## Calculated surface energy and work function of films that contain platinum

The table below lists the surface energy and work function of 9 films that contain platinum, all calculated with PBE in Quantum ESPRESSO.

```
crystal,crystal structure,film,surface energy (J/m²),work function (eV)
LuPtBi(110),half-Heusler,11.8 Å,1.0,3.8
Al2PtRh(110),P4/mmm,4.4 Å,1.4,4.9
ZnNiCuPt(110),Pmm2,4.3 Å,1.3,5.0
Pd2Pt4Ge3(010),Amm2,5.8 Å,1.3,4.7
Pt2Si3(0001),P6_3/mmc,6.1 Å,1.2,4.3
ZnPtSn2(11-20),P-3m1,4.4 Å,0.7,4.1
Pt2Ir(001),Immm,8.3 Å,2.0,5.4
ZrPtSi(010),Pnma,3.9 Å,2.1,4.3
SrPtAs(11-20),P6_3/mmc,4.3 Å,0.7,3.5
```

The work function and the surface energy tend to rise together: a larger work function mostly goes with a higher surface energy. Compare ZnNiCuPt(110) with ZrPtSi(010). The work function is 5.0 eV for ZnNiCuPt(110) and 4.3 eV for ZrPtSi(010), so ZnNiCuPt(110) has the larger work function, but its surface energy is lower: 1.3 J/m² against 2.1 J/m².